Point defects in crystals that contain magnesium: calculated maximum shift of a host atom and outward shift of the neighbours

The following table summarizes the maximum shift of a host atom and outward shift of the neighbours of 10 point defects in crystals that contain magnesium, as calculated with LAMMPS at the EAM level.

| crystal | crystal structure | defect | max. shift of a host atom (Å) | mean outward shift of neighbours (Å) |
|---|---|---|---|---|
| MgAu | CsCl type | Mg-on-Au antisite, cell of 32 atoms | 0.0 | 0.022 |
| MgAl3 | Cmmm | Al vacancy (next to 8 Al and 4 Mg), cell of 31 atoms | 0.1 | -0.041 |
| MgAl2 | P-3m1 | Al vacancy, cell of 26 atoms | 0.3 | -0.053 |
| Mg2Pb | CdI2 type | Mg-on-Pb antisite, cell of 27 atoms | 0.0 | -0.030 |
| Mg5Pb | R32 | Mg vacancy (next to 9 Mg and 3 Pb), cell of 23 atoms | 0.1 | -0.020 |
| MgAlAu2 | P6_3/mmc | Al vacancy, cell of 31 atoms | 0.2 | -0.203 |
| MgPd3 | I4/mmm | Pd-on-Mg antisite, cell of 32 atoms | 0.1 | -0.069 |
| Mg2Cu3Au | R-3m | Au-on-Cu antisite, −0.75% biaxial strain in the (0001) plane, cell of 24 atoms | 0.0 | 0.024 |
| MgCu2 | cubic Laves | Mg vacancy, cell of 23 atoms | 0.0 | -0.023 |
| Mg | R-3m | Mg vacancy (site 1 of 2), cell of 26 atoms | 0.0 | 0.016 |

The outward shift of the neighbours ranges from -0.203 Å for the Al vacancy in MgAlAu2 to 0.024 Å for the Au-on-Cu antisite in Mg2Cu3Au. Crystals with a larger maximum shift of a host atom tend to have a smaller outward shift of the neighbours. An exception is found for the Mg vacancy in Mg5Pb and the Mg-on-Pb antisite in Mg2Pb. The maximum shift of a host atom of the Mg vacancy in Mg5Pb is larger (0.1 Å against 0.0 Å), yet its outward shift of the neighbours is larger (-0.020 Å against -0.030 Å).